**Point defects in crystals that contain silicon: gap between filled and empty levels and maximum atomic spin moment**

The table gives gap between filled and empty levels and maximum atomic spin moment for 15 point defects in crystals that contain silicon, calculated with r2SCAN in VASP 6.6.1.

| crystal | crystal structure | defect | gap between filled and empty levels (eV) | max. spin moment of an atom (μB) |
|---|---|---|---|---|
| TiSiC2 | R3m | N-doped, cell of 48 atoms | 0.000 | 0.109 |
| Cu2SiS3 | Cmc2_1 | Cl-doped, cell of 36 atoms | 0.598 | 0.198 |
| Si | Cmcm | Si vacancy (site 2 of 3), cell of 35 atoms | 0.000 | 0.207 |
| Si3Ge2SnN8 | Pm | Al-doped, cell of 28 atoms | 0.000 | 0.239 |
| HfSiO4 | I4_1/amd | Br-doped, cell of 36 atoms | 1.788 | 0.241 |
| SiGeO4 | C2 | 12.5% Al | 0.107 | 0.242 |
| SiC | P6_3mc | Mg-doped, cell of 48 atoms | 0.182 | 0.294 |
| CdCuAgSiS4 | I-4 | Sb-doped, cell of 32 atoms | 0.000 | 0.306 |
| Si3GeO8 | C2 | B-doped, cell of 48 atoms | 0.321 | 0.316 |
| HfSiC2 | R3m | La-doped, cell of 28 atoms | 0.799 | 0.390 |
| Mg2SiO4 | spinel | As-doped, cell of 28 atoms | 0.000 | 0.398 |
| Si5GeN8 | Pm | 20% Ga | 0.000 | 0.410 |
| Si3SnO8 | Cmmm | Si vacancy (site 1 of 2), cell of 23 atoms | 0.000 | 0.542 |
| Hf2SiSnO8 | I-4m2 | Sn vacancy, cell of 47 atoms | 0.719 | 0.673 |
| SiGe | Cm | Mn-doped, cell of 36 atoms | 0.000 | 3.633 |

Knowing the gap between filled and empty levels of a crystal here says little about its maximum atomic spin moment. The maximum atomic spin moment is largest for Mn-doped SiGe and smallest for N-doped TiSiC2.